## Effective hole mass, effective electron mass and band gap of crystals of three elements

The table lists the effective hole mass, effective electron mass and band gap of 7 crystals of three elements, calculated with PBEsol in CP2K 2026.2. The calculations start from structures already relaxed with PBE. The mean atomic mass is not a result of the calculations but follows from the formula.

| crystal | structure | hole mass (mₑ) | electron mass (mₑ) | mean atomic mass (u) | band gap (eV) |
|---|---|---|---|---|---|
| B6P5N | P31m | 0.39 | 0.3 | 19.5 | 0.794 |
| Sc3In2N5 | R-3m | 0.40 | 0.6 | 43.5 | 1.131 |
| Li2GeSe3 | Cc | 0.53 | 0.3 | 53.9 | 1.485 |
| Si5GeN8 | Pm | 1.03 | 0.5 | 23.2 | 3.896 |
| Li8HfO6 | R-3 | 1.27 | 0.6 | 22.0 | 5.442 |
| TiSiO4 | Pmn2_1 | 1.74 | 1.1 | 23.3 | 1.570 |
| Ta3SbO10 | Pm | 2.10 | 0.6 | 58.9 | 0.834 |

B6P5N shows the smallest effective hole mass, 0.39 mₑ, and Ta3SbO10 the largest, 2.10 mₑ. The table shows a tendency for the effective hole mass to increase with the effective electron mass. Sc3In2N5 breaks the pattern relative to Si5GeN8. Its effective electron mass is larger (0.6 mₑ against 0.5 mₑ), and still its effective hole mass is smaller (0.40 mₑ against 1.03 mₑ). The mean effective hole mass is 1.70 mₑ for the 3 crystals that contain oxygen and 0.59 mₑ for all others.